Calculated minimum direct gap and mean nearest-neighbour distance for crystals of three elements

The table lists 12 crystals of three elements with their minimum direct gap and mean nearest-neighbour distance. We calculated these values with r2SCAN, using VASP 6.6.1.

\begin{tabular}{lrr}
\hline
crystal & minimum direct gap (eV) & mean nearest-neighbour distance (Å) \\
\hline
Cs3SbBr6 (Fm-3m) & 3.17 & 3.1644 \\
NaMgP (P4/nmm) & 2.34 & 2.6899 \\
In6As5P (Cm) & 0.22 & 2.6165 \\
NaCu2Br3 (Cmcm) & 1.89 & 2.6007 \\
MgCd2S3 (P3m1) & 2.05 & 2.4947 \\
Ga4SbAs3 (P-43m) & 0.41 & 2.4929 \\
Ga3SbAs2 (Imm2) & 0.49 & 2.4832 \\
TiNiSi (half-Heusler) & 1.54 & 2.4002 \\
AlIn3N4 (R-3m) & 1.33 & 2.2371 \\
KBrF4 (I4/mcm) & 3.77 & 2.0501 \\
BiSbO4 (P2\_1/c) & 2.01 & 1.9852 \\
SbNO (Cc) & 2.12 & 1.9372 \\
\hline
\end{tabular}

We find no clear trend between the mean nearest-neighbour distance and the minimum direct gap. Consider MgCd2S3 and Ga3SbAs2. Their mean nearest-neighbour distances are close (2.4947 Å and 2.4832 Å). Their minimum direct gaps are clearly different (2.05 eV and 0.49 eV).